Bulk modulus, elastic constant C11 and lattice parameter c for a set of crystals of space group P6_3/mmc

The table covers 8 crystals of space group P6_3/mmc. Each row gives bulk modulus, elastic constant C11 and lattice parameter c as calculated with PET-MAD-S 1.6+D3(BJ), using UPET.

| crystal | bulk modulus (GPa) | C11 (GPa) | c (Å) |
|---|---|---|---|
| CsHgSb | 22.9 | 60.55 | 11.726 |
| KHgSb | 26.1 | 80.87 | 9.859 |
| NaHgSb | 31.7 | 90.81 | 8.713 |
| WSe2 | 41.1 | 186.34 | 13.220 |
| WS2 | 70.8 | 262.63 | 12.329 |
| WO2 | 89.6 | 463.28 | 10.377 |
| CaMoN2 | 223.2 | 435.39 | 11.354 |
| ZnMoN2 | 287.1 | 569.93 | 10.653 |

ZnMoN2 has the highest elastic constant C11 in the table, 569.93 GPa, and CsHgSb the lowest, 60.55 GPa. I see a tendency for the elastic constant C11 to be higher in crystals whose bulk modulus is higher. Compare CaMoN2 with WO2. The bulk modulus is 223.2 GPa for CaMoN2 and 89.6 GPa for WO2. The elastic constant C11 is 435.39 GPa and 463.28 GPa. So CaMoN2 has the higher bulk modulus and yet the lower elastic constant C11.